Exercise: mean nearest-neighbour distance and surface energy for a set of films that contain cadmium

We begin with a table of 8 films that contain cadmium, giving the mean nearest-neighbour distance and surface energy of each as calculated with PET-MAD-S 1.6 in the program UPET.

```
crystal            crystal structure    film  mean nearest-neighbour distance (Å)  surface energy (J/m²)
Cd2PI(11-20)                     R3m   4.3 Å                                 2.55                    0.2
Cd5Te2SeS2(11-20)                R3m   8.7 Å                                 2.58                    0.3
MgCd2HgSe4(010)                   Cm   8.6 Å                                 2.57                    0.4
Cd4HgTe5(100)                    I-4  10.3 Å                                 2.72                    0.5
CdAuSn2(10-10)                 P-3m1  11.7 Å                                 2.81                    0.6
CaCd2As2(11-20)                P-3m1   6.7 Å                                 2.73                    0.8
CdS(110)                   rock salt   9.5 Å                                 2.64                    0.8
CdCN2(10-10)                    R-3m   4.1 Å                                 1.47                    1.1
```

Knowing the mean nearest-neighbour distance of a crystal in this table tells us little about its surface energy.